### Crystals of four elements: Young's modulus, mean nearest-neighbour distance and transverse speed of sound

This table holds Young's modulus, mean nearest-neighbour distance and transverse speed of sound for 12 crystals of four elements. The calculations used PBEsol as implemented in the unnamed plane-wave code.

| crystal | structure | Young's modulus (GPa) | mean nearest-neighbour distance (Å) | transverse speed of sound (km/s) |
|---|---|---|---|---|
| ZnAg2SiSe4 | I-4 | 48 | 2.39 | 1.78 |
| Ba2Na3SrP3 | Amm2 | 63 | 3.04 | 2.66 |
| Cd2Ge2As3P | C2 | 79 | 2.43 | 2.39 |
| GaInAsP | Pm | 92 | 2.46 | 2.68 |
| AlGa2AsP2 | C222_1 | 119 | 2.38 | 3.44 |
| Si6GeSn3C2 | P3 | 148 | 2.05 | 3.63 |
| Sc4Ga2Ge3O15 | Cc | 163 | 1.86 | 3.72 |
| Ti2NiPtGe2 | P-4m2 | 197 | 2.46 | 2.97 |
| Mg2SiGeN4 | P2_1 | 235 | 1.85 | 4.95 |
| BaSrGe2O6 | Fm-3m | 296 | 2.09 | 4.26 |
| NbRuMoC | P-6m2 | 315 | 2.27 | 3.54 |
| V3Ga2WC2 | P3m1 | 320 | 2.18 | 3.86 |

A larger mean nearest-neighbour distance tends to go with a lower transverse speed of sound. The trend fails for GaInAsP and ZnAg2SiSe4. GaInAsP has the larger mean nearest-neighbour distance of the two, 2.46 Å against 2.39 Å. Still, its transverse speed of sound is higher, at 2.68 km/s against 1.78 km/s. BaSrGe2O6 and Sc4Ga2Ge3O15 break the trend too. The mean nearest-neighbour distance is 2.09 Å for BaSrGe2O6 and 1.86 Å for Sc4Ga2Ge3O15, so it is larger for BaSrGe2O6. The transverse speed of sound is 4.26 km/s for BaSrGe2O6 and 3.72 km/s for Sc4Ga2Ge3O15, so BaSrGe2O6's transverse speed of sound is higher. The largest mean nearest-neighbour distance is found for Ba2Na3SrP3 (3.04 Å), the smallest mean nearest-neighbour distance for Mg2SiGeN4 (1.85 Å). Calculations like these cannot tell whether each crystal can be made. Some of them exist only on paper.